### Band gap and bulk modulus for a set of crystals that contain silicon

This section collects band gap and bulk modulus for 14 crystals that contain silicon. The values are results of GFN1-xTB calculations carried out with tblite.

```
crystal     structure  band gap (eV)  bulk modulus (GPa)
Si2CN4         P2_1/m           3.64              249.28
Si5CN8            I-4           2.91              240.70
Si3GeC4         P-43m           2.22              194.09
HfSi4GeN8         I-4           2.21              172.17
ZrSi4GeN8          P1           2.03              159.26
Si8GeSnC10       C222           1.95              196.18
TiSi5N8           I-4           1.29              199.96
Si2PbN4         I-42d           1.28              135.29
TiSi4C5          P3m1           0.56              192.25
Si4Ge2PbC3      I-4m2           0.00              123.41
Si5GeSnC3          Cm           0.00              111.71
Si3Ge2SnC2       Pmm2           0.00              115.68
Si4GeSnC2        P3m1           0.00               97.70
SiGe        NiAs type           0.00              103.07
```

When the crystals are compared pairwise, the one with the higher bulk modulus mostly has the larger band gap too. Against this trend, TiSi5N8 has a higher bulk modulus than HfSi4GeN8 (199.96 GPa versus 172.17 GPa), and still the band gap of TiSi5N8 is smaller: 1.29 eV against 2.21 eV.

The comparison of TiSi4C5 with ZrSi4GeN8 also runs against the tendency. Although the bulk modulus of TiSi4C5 is higher (192.25 GPa against 159.26 GPa), its band gap of 0.56 eV is smaller than the 2.03 eV found for ZrSi4GeN8. Among the entries, 6 contain nitrogen. Their mean band gap is 2.23 eV, compared with 0.59 eV for the rest.